Listed below are 6 sheets that contain oxygen together with their net spin moment per atom and energy above the bulk. These quantities were computed at the PBE+D3(BJ) level, and GPAW 26.7.0 was used for all calculations.

```
crystal           form  net moment per atom (μB)  energy above the bulk (J/m²)
CoO2          5 layers                      0.32                          0.34
CuSiO3        2 layers                      0.20                          0.61
Mn3CrO8       2 layers                      0.92                          0.29
V2CO2     single layer                      0.21                          0.47
V2WMoO10      2 layers                      0.14                          0.64
CrCo3O8       2 layers                      0.27                          0.33
```

The lowest energy above the bulk is obtained for Mn3CrO8, with 0.29 J/m², and the highest for V2WMoO10, with 0.64 J/m². A larger net spin moment per atom is generally accompanied by a lower energy above the bulk, although the trend is not strict. A deviation is observed for CoO2 compared with CrCo3O8. Its net spin moment per atom is larger (0.32 μB against 0.27 μB), but its energy above the bulk (0.34 J/m²) is higher than that of CrCo3O8 (0.33 J/m²).